We calculated volume per atom and formation energy for 6 crystals that contain phosphorus. The method was PBE, and the program was SIESTA. Unlike the other columns, the mean atomic mass follows from the formula and was not calculated.

```
crystal              volume per atom (Å³)  formation energy (eV/atom)  mean atomic mass (u)
Ca3P2O8 (R-3m)                       11.8                      -2.820                  23.9
Ca2InPO2 (I4/mmm)                    18.4                      -1.764                  43.0
Zr2Pb2P3Cl3 (P-6m2)                  23.4                      -0.707                  79.6
Ga3AsP2 (Imm2)                       22.3                      -0.394                  57.7
In5Sb2As2P (R3m)                     31.9                      -0.160                  99.8
Au4Pb2SbP3 (Cm)                      24.1                       0.031                 141.7
```

Crystals with a higher mean atomic mass mostly have a larger volume per atom as well. The tendency does not hold for Au4Pb2SbP3 and In5Sb2As2P. Au4Pb2SbP3 has a higher mean atomic mass (141.7 u vs. 99.8 u). Its volume per atom is nonetheless smaller (24.1 Å³ vs. 31.9 Å³). In5Sb2As2P has the largest volume per atom in the table, at 31.9 Å³. Ca3P2O8 has the smallest, at 11.8 Å³.

PBE usually gives volumes slightly larger than measured. Densities are therefore slightly too low.